### Crystals of four elements: transverse speed of sound and bulk modulus

The table lists transverse speed of sound and bulk modulus for 10 crystals of four elements. All values are calculated with PBEsol in VASP.

```
crystal             transverse speed of sound (km/s)  bulk modulus (GPa)
SiGeSn2O8 (Immm)                                4.29               224.9
BeFeNiSi (F-43m)                                4.23               232.6
YScInN3 (Imm2)                                  4.09               181.9
Al4SbAs2P (Pm)                                  3.22                69.5
Ba2TiPbO6 (P4mm)                                3.21               123.1
Al2Cu2SO3 (Pm)                                  2.91               138.2
Ni2Pd3PtSi3 (Amm2)                              2.58               211.6
AlGaIn2Sb4 (I-42m)                              2.13                46.2
BaMo2PbO8 (I-4)                                 1.96                69.1
Ga4As2BrCl (Pm)                                 1.52                27.8
```

The highest transverse speed of sound belongs to SiGeSn2O8 at 4.29 km/s, the lowest transverse speed of sound to Ga4As2BrCl at 1.52 km/s. Where transverse speed of sound is higher, bulk modulus is mostly higher as well. For Al4SbAs2P the transverse speed of sound is higher than for Ni2Pd3PtSi3 (3.22 km/s, 2.58 km/s), but the bulk modulus is lower (69.5 GPa, 211.6 GPa). Averaged over the 3 crystals that contain silicon, transverse speed of sound is 3.70 km/s. The remaining crystals average 2.72 km/s.